Crystals of space group I4/mmm: volumes per atom

For 12 crystals of space group I4/mmm, volumes per atom were calculated with MACE-MPA-0 using MACE. The results are given below. Mean atomic masses are derived from the formulas, not from the calculations.

| crystal | mean atomic mass (u) | volume per atom (Å³) |
|---|---|---|
| Sr2MnO4 | 42.0 | 13.576 |
| Fe3C2 | 38.3 | 9.050 |
| SrRu2As2 | 87.9 | 20.330 |
| Ba3Sn2Te7 | 128.6 | 38.513 |
| Sr2SnO4 | 51.1 | 15.297 |
| Zn3N2 | 44.8 | 11.972 |
| SmCo2Ge2 | 82.7 | 16.330 |
| Zr3NbN4 | 52.8 | 11.910 |
| K2MgF4 | 25.5 | 15.656 |
| TlCu2Te2 | 117.3 | 25.626 |
| ZrCo2Sn2 | 89.3 | 18.241 |
| La2NiO4 | 57.2 | 13.579 |

- Of all entries, Ba3Sn2Te7 shows the largest volume per atom (38.513 Å³) and Fe3C2 the smallest (9.050 Å³).
- A larger volume per atom mostly goes with a higher mean atomic mass in this table.
- The tendency does not hold for K2MgF4 compared with Zr3NbN4. With volume per atom values of 15.656 Å³ and 11.910 Å³, their mean atomic masses are 25.5 u and 52.8 u, so the mean atomic mass of K2MgF4 is lower.
- Mean volume per atom: 24.017 Å³ for the 3 crystals that contain tin, 15.337 Å³ for the remaining ones.